**Results on electron–phonon coupling constant, phonon-limited resistivity at 300 K, Young's modulus and density for crystals of space group P4/mmm that contain gold**

The table below lists the electron–phonon coupling constant, phonon-limited resistivity at 300 K, Young's modulus and density of 12 crystals of space group P4/mmm that contain gold, as calculated with PBEsol in the unnamed code.

| crystal | electron–phonon coupling λ | resistivity from phonons at 300 K (μΩ cm) | Young's modulus (GPa) | density (g/cm³) |
|---|---|---|---|---|
| InNi2Au | 0.1 | 11.0 | 178 | 12.6 |
| AuPd | 0.1 | 2.6 | 135 | 16.0 |
| AgAu | 0.1 | 2.3 | 97 | 15.1 |
| CoAuSn4 | 0.3 | 17.5 | 68 | 9.3 |
| InNiAu2 | 0.4 | 16.3 | 95 | 14.6 |
| NbAu3 | 0.4 | 11.6 | 133 | 16.7 |
| InAu2Pd | 0.4 | 12.5 | 85 | 15.0 |
| AgAu2Sn | 0.5 | 11.3 | 67 | 13.8 |
| NiAuSn4 | 0.5 | 13.6 | 37 | 9.1 |
| Y3Zn2Au | 0.6 | 60.9 | 93 | 7.5 |
| InCuAu2 | 0.6 | 10.3 | 74 | 14.3 |
| AuPdSn4 | 0.6 | 15.6 | 25 | 9.2 |

In general, the larger the electron–phonon coupling constant, the lower the Young's modulus, with some exceptions. One departure from the trend concerns Y3Zn2Au and CoAuSn4. With an electron–phonon coupling constant of 0.6, Y3Zn2Au lies above CoAuSn4 at 0.3, but its Young's modulus, 93 GPa, is higher than that of CoAuSn4, 68 GPa. Another exception concerns InCuAu2 and NiAuSn4. With an electron–phonon coupling constant of 0.6, InCuAu2 exceeds NiAuSn4 (0.5) in this respect, but its Young's modulus (74 GPa) is higher than that of NiAuSn4 (37 GPa).